**Crystals of space group Pm that contain germanium compared by formation energy, density and mean nearest-neighbour distance**

Calculations with PBE in SIESTA 5.4.2 give the formation energy, density and mean nearest-neighbour distance shown here. The set holds 16 crystals of space group Pm that contain germanium. Mean atomic mass needs no calculation. The formula alone gives it.

| crystal | formation energy (eV/atom) | density (g/cm³) | mean atomic mass (u) | mean nearest-neighbour distance (Å) |
|---|---|---|---|---|
| Si2GeN4 | -0.77 | 3.83 | 26.4 | 1.7720 |
| HfTi3Si2Ge2 | -0.68 | 6.67 | 65.4 | 2.5663 |
| Ni3MoSi2Ge2 | -0.22 | 7.09 | 59.2 | 2.3944 |
| Ni2Pd2Si3Ge | -0.44 | 7.17 | 60.9 | 2.3625 |
| Ni3RuSi2Ge2 | -0.36 | 7.38 | 59.8 | 2.3569 |
| Ni4SiGe3 | -0.31 | 7.41 | 60.1 | 2.3517 |
| Pd4Si3Ge | -0.49 | 7.75 | 72.8 | 2.4868 |
| Ti2PdPtGe4 | -0.42 | 8.31 | 86.0 | 2.6166 |
| Co3PdGe4 | -0.19 | 8.39 | 71.7 | 2.3843 |
| Ni2PdRuGe4 | -0.26 | 8.53 | 76.9 | 2.4385 |
| NiPd2PtSi3Ge | -0.49 | 8.65 | 77.9 | 2.4196 |
| Ni3PtSiGe3 | -0.35 | 8.95 | 77.1 | 2.3950 |
| PtRuSiGe | -0.47 | 10.77 | 99.2 | 2.4777 |
| TiPt7Si5Ge3 | -0.54 | 11.36 | 110.7 | 2.4888 |
| ZrPt7Si5Ge3 | -0.54 | 11.43 | 113.4 | 2.5122 |
| NiPtGe | -0.25 | 12.42 | 108.8 | 2.4127 |

NiPtGe has the highest density in the table, at 12.42 g/cm³. Si2GeN4 has the lowest density, at 3.83 g/cm³. In most cases, the density is higher when the mean atomic mass is higher. This is a tendency, not a law. HfTi3Si2Ge2 goes against this. Its mean atomic mass is higher than that of Ni3RuSi2Ge2, 65.4 u against 59.8 u. Yet its density is lower: 6.67 g/cm³ against 7.38 g/cm³. Why is HfTi3Si2Ge2 less dense than Ni3RuSi2Ge2? Its atoms are heavier, but they take up more room. The volume per atom is 16.30 Å³ for HfTi3Si2Ge2 and 13.46 Å³ for Ni3RuSi2Ge2. Since density is mass over volume per atom, the larger volume decides it. Of the crystals listed, 7 contain platinum. On average their density is 10.27 g/cm³, against 7.14 g/cm³ for the rest.

Usually, PBE gives slightly larger volumes than measured. As a result, densities are slightly too low. Keep in mind one limit. These calculations cannot tell whether every crystal here can be made. Some of them exist only on paper.